PBEsol calculations in VASP gave the mean nearest-neighbour distance, formation energy and density listed here for 8 crystals of three elements. Mean atomic mass is fixed by the formula and is not a result of the calculations.

```
crystal	structure	mean atomic mass (u)	mean nearest-neighbour distance (Å)	formation energy (eV/atom)	density (g/cm³)
Al2Cd3O6	R3m	44.3	2.0211	-1.792	5.89
Ti5C2N3	C2/m	30.5	2.1060	-1.575	5.32
Mg3SeS2	Imm2	36.0	2.4649	-1.343	2.53
Ta4VN5	I4/m	84.5	2.1225	-1.106	13.76
HfSnSe4	Cmmm	102.2	2.6350	-0.660	6.46
InPtSn	P-4m2	142.9	2.7586	-0.504	10.83
LaMnSi2	P4/mmm	62.5	2.5991	-0.361	6.54
TlIr2Sn2	P-3m1	165.2	2.6967	-0.010	13.75
```

- The mean nearest-neighbour distance ranges from 2.0211 Å for Al2Cd3O6 to 2.7586 Å for InPtSn.
- On the whole, the mean nearest-neighbour distance is larger where the formation energy is higher.
- Not all crystals follow this. Ta4VN5 has a higher formation energy than Mg3SeS2 (−1.106 eV/atom against −1.343 eV/atom) but a smaller mean nearest-neighbour distance (2.1225 Å against 2.4649 Å).